Calculations with rev-vdW-DF2 in Quantum ESPRESSO have given us the formation energy and density of states near the Fermi level of 7 crystals of three elements, which are set out in the table below. The mean atomic mass depends only on the formula, so it is not an outcome of the calculations.

\begin{tabular}{lrrrr}
\hline
crystal & structure & formation energy (eV/atom) & mean atomic mass (u) & DOS within 0.2 eV of the Fermi level (states/eV per atom) \\
\hline
NbMoS4 & Cm & -1.119 & 53 & 0.552 \\
TiPtSe4 & P-3m1 & -0.747 & 93 & 0.292 \\
Ga4Te5Se & R-3m & -0.193 & 100 & 0.418 \\
TaSnTe4 & P-6m2 & -0.099 & 135 & 0.837 \\
VGe2As & R3m & 0.095 & 68 & 0.643 \\
Pt2SnTe6 & P-3m1 & -0.272 & 142 & 0.473 \\
SiPbSb2 & R3m & 0.259 & 120 & 0.295 \\
\hline
\end{tabular}

Among these crystals, TaSnTe4 has the highest density of states near the Fermi level, at 0.837 states/eV per atom, while TiPtSe4 has the lowest, at 0.292 states/eV per atom. The density of states near the Fermi level and the formation energy do not appear to be connected in any clear way for these crystals. TiPtSe4 and SiPbSb2 have almost the same density of states near the Fermi level (0.292 states/eV per atom and 0.295 states/eV per atom), yet their formation energy differs clearly, at -0.747 eV/atom and 0.259 eV/atom.